# Table of elastic constant C33, elastic constant C12 and volume per atom for crystals of space group I-4 that contain selenium

The table lists the elastic constant C33, elastic constant C12 and volume per atom of 9 crystals of space group I-4 that contain selenium, as calculated with PBEsol in the unnamed plane-wave code.

| crystal | C33 (GPa) | C12 (GPa) | volume per atom (Å³) |
|---|---|---|---|
| AlCu2BSe4 | 121.8 | 66.8 | 18.84 |
| GaCu2BSe4 | 117.1 | 65.2 | 18.93 |
| InCu2BSe4 | 108.4 | 61.2 | 20.13 |
| Ga2CuAgSe4 | 84.0 | 55.7 | 22.86 |
| LiAgB2Se4 | 79.0 | 50.1 | 18.01 |
| BeAg2SnSe4 | 70.7 | 53.6 | 23.80 |
| Cd4HgSe5 | 63.4 | 41.3 | 28.27 |
| LiIn2AgSe4 | 53.4 | 35.1 | 26.54 |
| AlGaCdSe4 | 51.8 | 24.0 | 25.21 |

The volume per atom is largest for Cd4HgSe5, at 28.27 Å³, and smallest for LiAgB2Se4, at 18.01 Å³. On the whole, a larger volume per atom goes together with a lower elastic constant C33 in this table.

An exception is found in GaCu2BSe4 and LiAgB2Se4: although the volume per atom of GaCu2BSe4 is larger (18.93 Å³ against 18.01 Å³), its elastic constant C33 is higher than that of LiAgB2Se4 (117.1 GPa against 79.0 GPa). Averaged over the 4 crystals that contain boron, the volume per atom is 18.98 Å³. For the remaining crystals the mean is 25.34 Å³. The series AlCu2BSe4 18.84 Å³, GaCu2BSe4 18.93 Å³, InCu2BSe4 20.13 Å³ exchanges one element for the next heavier member of its group. At each step, the volume per atom becomes larger.